Films that contain niobium and their calculated density of states near the Fermi level, work function and surface energy

Listed below are density of states near the Fermi level, work function and surface energy for 12 films that contain niobium. None of the values is measured, since all come from PBEsol calculations in the unnamed code.

```
crystal,crystal structure,film,DOS within 0.2 eV of the Fermi level (states/eV per atom),work function (eV),surface energy (J/m²)
NbWSi2C4(11-20),P3m1,4.7 Å,0.26,4.431,2.172
NbWO4(010),Cmmm,3.5 Å,0.53,5.110,1.408
ZrNbN2(11-20),P-6m2,7.6 Å,0.66,3.860,2.726
NbCo6Ge6(10-11),P6/mmm,7.5 Å,0.78,4.900,1.804
NbW(010),Cmmm,11.3 Å,0.79,4.691,2.927
Nb4C3(11-20),R-3m,4.7 Å,0.80,3.751,3.392
Nb2Au3(110),I4/mmm,6.1 Å,0.82,4.546,1.890
Nb4As3P(010),Cm,5.1 Å,0.83,4.510,2.652
Nb4CN(010),P2_1/m,4.7 Å,0.88,3.535,3.053
Nb7Ru(100),I4/mmm,4.6 Å,1.32,4.444,2.497
Nb2W(001),I4/mmm,9.7 Å,1.32,3.923,2.840
Ta6Nb(11-20),R-3,12.3 Å,1.39,4.279,2.909
```

Across the table, the work function is largest for NbWO4(010) and smallest for Nb4CN(010). The two values are 5.110 eV and 3.535 eV. Crystals with a larger work function tend to have a lower surface energy. NbW(010) runs against this tendency when compared with NbWSi2C4(11-20). Its work function is larger, with 4.691 eV as opposed to 4.431 eV. Its surface energy, however, is higher, with 2.927 J/m² as opposed to 2.172 J/m². Another exception involves Ta6Nb(11-20) and ZrNbN2(11-20). Here Ta6Nb(11-20) has a larger work function, 4.279 eV versus 3.860 eV. Its surface energy of 2.909 J/m² is still higher than the 2.726 J/m² of ZrNbN2(11-20). The mean work function is 3.906 eV over the 3 crystals that contain carbon. Over all other crystals it is 4.474 eV.